## Single layers: calculated band gap and net spin moment per atom

Below we give the band gap and net spin moment per atom for 6 single layers, as calculated with HSEsol in VASP 6.6.1. The crystal structures come from a prior relaxation with PBE.

| crystal | band gap (eV) | net moment per atom (μB) |
|---|---|---|
| CoCl2 | 3.961 | 1.0 |
| CrI3 | 2.073 | 0.8 |
| VTeSe | 0.427 | 0.3 |
| CoBiSbTe4 | 0.000 | 0.1 |
| VAsCl | 0.000 | 0.4 |
| MnFeP2Te6 | 0.000 | 0.5 |

For the 3 entries that contain tellurium, the average band gap comes to 0.142 eV, while the remaining entries average 2.011 eV. The band gap and the net spin moment per atom follow a common trend: where the band gap is larger, the net spin moment per atom is usually larger too. Compared with MnFeP2Te6, VTeSe has a larger band gap (0.427 eV against 0.000 eV), yet a smaller net spin moment per atom (0.3 μB against 0.5 μB), contrary to the trend.